For 7 films with (110) faces that contain arsenic, band gap, electron affinity and surface energy were calculated with LDA using CP2K 2026.2 and are tabulated below.

\begin{tabular}{lrrrrr}
\hline
crystal & crystal structure & film & band gap (eV) & electron affinity (eV) & surface energy (J/m²) \\
\hline
ScAsO4(110) & I4\_1/amd & 9.5 Å & 3.4 & 4.7 & 1.078 \\
Ga3AsN2(110) & Cmc2\_1 & 10.3 Å & 1.2 & 4.4 & 1.049 \\
CdGeAs2(110) & I-42d & 4.2 Å & 1.0 & 4.4 & 0.587 \\
BAs(110) & zinc blende & 11.9 Å & 0.2 & 5.1 & 1.885 \\
InAs(110) & zinc blende & 4.3 Å & 1.5 & 3.7 & 0.542 \\
In2SbAs(110) & I-42d & 11.2 Å & 0.6 & 4.2 & 0.583 \\
Mn2As2O7(110) & C2/m & 5.2 Å & 1.3 & 4.6 & 0.760 \\
\hline
\end{tabular}

Surface energy and electron affinity tend to rise together. The trend does not hold for Ga3AsN2(110) and Mn2As2O7(110). Ga3AsN2(110) has the higher surface energy, 1.049 J/m² against 0.760 J/m², but its electron affinity is smaller, 4.4 eV against 4.6 eV. The largest electron affinity belongs to BAs(110), at 5.1 eV. The smallest electron affinity belongs to InAs(110), at 3.7 eV.